The 12 crystals of space group Fd-3m in the table below are compared by their density and elastic constant C11, which were computed with the unnamed plane-wave code at the PBEsol level.

| crystal | density (g/cm³) | C11 (GPa) |
|---|---|---|
| Ti2C | 4.582 | 214.67 |
| RbIn | 4.923 | 30.33 |
| CsIn | 5.577 | 31.41 |
| Ti2Sb2O7 | 5.724 | 306.55 |
| Si2Sb2O7 | 5.934 | 358.76 |
| La2Mn2O7 | 6.267 | 286.37 |
| Sn2Sb2O7 | 6.773 | 277.19 |
| Lu2Ti2O7 | 7.490 | 365.08 |
| Lu2Zr2O7 | 7.726 | 321.53 |
| Lu2Mn2O7 | 8.174 | 375.38 |
| Lu2Sn2O7 | 8.527 | 336.12 |
| Lu2Hf2O7 | 9.884 | 331.57 |

The density ranges from 4.582 g/cm³ for Ti2C, which has the lowest density, up to 9.884 g/cm³ for Lu2Hf2O7, which has the highest density. In most cases, the crystals with a higher density are also the ones whose elastic constant C11 is higher, so the two properties tend to rise together.

Not all crystals fit this pattern, as the case of Lu2Zr2O7 and Si2Sb2O7 shows: the density of Lu2Zr2O7 is higher (7.726 g/cm³ against 5.934 g/cm³), while its elastic constant C11 is lower (321.53 GPa against 358.76 GPa). Likewise, when Lu2Hf2O7 is compared with Lu2Ti2O7, the density is higher for Lu2Hf2O7 (9.884 g/cm³ rather than 7.490 g/cm³), and yet its elastic constant C11 is lower (331.57 GPa rather than 365.08 GPa). For the series Lu2Ti2O7 7.490 g/cm³, Lu2Zr2O7 7.726 g/cm³, Lu2Hf2O7 9.884 g/cm³, in which a single element moves down its group of the periodic table, each step brings an increase in density.